This table collects the calculated Fermi velocity, shear modulus and density of states near the Fermi level of 7 crystals of two elements. All values come from rev-vdW-DF2 calculations carried out in VASP.

```
crystal   structure  mean Fermi velocity (×10⁵ m/s)  shear modulus (GPa)  DOS within 0.2 eV of the Fermi level (states/eV per atom)
NiPd3    Cu3Au type                             2.6                61.04                                                      1.811
YZn       CsCl type                             2.9                33.54                                                      1.153
YIn       CsCl type                             4.2                21.75                                                      0.525
SnS       NiAs type                             5.5                21.05                                                      0.156
CuTe      NiAs type                             7.6                18.91                                                      0.489
GeSe2     CdI2 type                             3.3                16.42                                                      0.316
CuTe           Pmmn                             7.1                15.94                                                      0.358
```

Of the crystals listed, NiPd3 has the highest shear modulus (61.04 GPa) and CuTe (Pmmn) the lowest shear modulus (15.94 GPa). There is a general tendency for a higher density of states near the Fermi level to be accompanied by a higher shear modulus. The tendency does not hold for CuTe (Pmmn) and SnS. Here the crystal with the higher density of states near the Fermi level, CuTe (Pmmn) (0.358 states/eV per atom against 0.156 states/eV per atom), has the lower shear modulus (15.94 GPa against 21.05 GPa).